**Density, maximum zone-centre phonon frequency without LO shift and minimum optical phonon frequency for a set of crystals of three elements**

The table lists density, maximum zone-centre phonon frequency without LO shift and minimum optical phonon frequency for 9 crystals of three elements. All values were calculated with PET-OMAD-S in UPET.

| crystal | structure | density (g/cm³) | max. phonon at Γ, no LO shift (cm⁻¹) | min. optical phonon at Γ (cm⁻¹) |
|---|---|---|---|---|
| KBiS2 | R-3m | 4.88 | 246.41 | 73 |
| Al6CuAg | P4/mmm | 4.49 | 318.67 | 75 |
| LuInN2 | P3m1 | 8.36 | 529.33 | 86 |
| ZrTi2N3 | Immm | 6.22 | 586.66 | 192 |
| HfNbB2 | Pmn2_1 | 10.22 | 614.27 | 146 |
| Pt6GeSb | I4mm | 17.92 | 179.59 | 41 |
| In6PN5 | P31m | 6.48 | 560.46 | 73 |
| Mg4CdS5 | I-4m2 | 2.68 | 398.09 | 52 |
| GeSn2N4 | Pm | 5.90 | 823.41 | −143 |

No consistent trend links the minimum optical phonon frequency to the density across these crystals. Pt6GeSb has the highest density in the table, at 17.92 g/cm³. Mg4CdS5 has the lowest, at 2.68 g/cm³. Negative frequencies in the table denote imaginary modes. They indicate that the structure is not stable in this form.